### Calculated volume per atom and band gap of crystals of space group P-43m

Using the unnamed code with r2SCAN, volume per atom and band gap were computed for 13 crystals of space group P-43m, and these values make up the table below.

<table>
<tr><th>crystal</th><th>volume per atom (Å³)</th><th>band gap (eV)</th></tr>
<tr><td>Be4Se3S</td><td>16.5</td><td>3.05</td></tr>
<tr><td>Sc3InN4</td><td>14.7</td><td>2.70</td></tr>
<tr><td>Cu4SeO</td><td>17.3</td><td>1.36</td></tr>
<tr><td>ZnCd3Te4</td><td>33.5</td><td>1.27</td></tr>
<tr><td>Si5Sn3</td><td>25.3</td><td>0.69</td></tr>
<tr><td>Zn3PbTe4</td><td>33.0</td><td>0.21</td></tr>
<tr><td>Zn3As2P4</td><td>20.3</td><td>0.00</td></tr>
<tr><td>Cu4Sn4AsP3</td><td>20.9</td><td>0.00</td></tr>
<tr><td>GaSb3N4</td><td>16.6</td><td>0.00</td></tr>
<tr><td>In4Bi3Sb</td><td>37.7</td><td>0.00</td></tr>
<tr><td>BeCu3O4</td><td>9.8</td><td>0.00</td></tr>
<tr><td>Pt4Si5Ge3</td><td>16.8</td><td>0.00</td></tr>
<tr><td>FeCu3Se4</td><td>21.1</td><td>0.00</td></tr>
</table>

Comparing volume per atom with band gap row by row, no consistent pattern appears. The 3 crystals that contain zinc have a mean volume per atom of 28.9 Å³. The others average 19.7 Å³. Similar volume per atom does not guarantee similar band gap, as Be4Se3S (16.5 Å³, 3.05 eV) and GaSb3N4 (16.6 Å³, 0.00 eV) show.